**Crystals with the spinel structure compared by transverse speed of sound, elastic constant C44 and lattice parameter a**

This table covers 10 crystals with the spinel structure. Its columns hold the transverse speed of sound, elastic constant C44 and lattice parameter a, which we obtain from PBEsol calculations in Quantum ESPRESSO.

| crystal | transverse speed of sound (km/s) | C44 (GPa) | a (Å) |
|---|---|---|---|
| Hf2SiN4 | 4.00 | 147.08 | 8.632 |
| ZnAl2O4 | 4.74 | 138.81 | 8.098 |
| CdAl2O4 | 3.64 | 99.43 | 8.395 |
| Sc2ZnO4 | 4.16 | 91.15 | 8.693 |
| Sc2CdO4 | 3.39 | 75.29 | 8.959 |
| Li2MoO4 | 3.12 | 49.06 | 8.390 |
| Mg2SiSe4 | 2.63 | 35.34 | 10.713 |
| Y2ZnS4 | 2.78 | 33.92 | 10.863 |
| Y2MgS4 | 2.68 | 29.79 | 11.046 |
| Rb2MoO4 | 2.15 | 14.22 | 10.244 |

On the whole, the crystals with the higher transverse speed of sound also have the higher elastic constant C44. Compare ZnAl2O4 and Hf2SiN4. The transverse speed of sound of ZnAl2O4 is higher, 4.74 km/s against 4.00 km/s, but its elastic constant C44 is lower: 138.81 GPa against 147.08 GPa.